# Computed electron affinity and minimum direct gap across films with (11-20) faces

For 9 films with (11-20) faces, I calculated electron affinity and minimum direct gap with r2SCAN+rVV10 in VASP 6.6.1, and the table collects them. Structures came from an earlier relaxation with PBE.

```
crystal             crystal structure             film  electron affinity (eV)  minimum direct gap (eV)
CsBiF6(11-20)                     R-3            4.1 Å                     6.2                     3.67
MgZnTe2(11-20)                   P3m1            4.5 Å                     2.9                     3.21
Zn4TeSe2S(11-20)                 P3m1            6.1 Å                     3.5                     2.52
Mg2BeCd2Te5(11-20)                R3m            6.8 Å                     3.6                     2.22
Ge3Sn(11-20)                      R3m  4.2 Å, H-capped                     3.3                     2.16
Pb2SeS(11-20)                    R-3m            8.6 Å                     3.4                     1.58
Al3GaSb3As(11-20)                 R3m           10.8 Å                     4.3                     1.12
GaAlSb2(11-20)                   P3m1            6.6 Å                     4.6                     1.11
AlGaAsN(11-20)                    R3m            5.3 Å                     4.2                     0.83
```

CsBiF6(11-20) has the largest electron affinity here (6.2 eV), and MgZnTe2(11-20) the smallest (2.9 eV). For these crystals, knowing the electron affinity tells you little about the minimum direct gap. Splitting the table, the 3 crystals that contain tellurium average 3.3 eV in electron affinity, and the others 4.3 eV.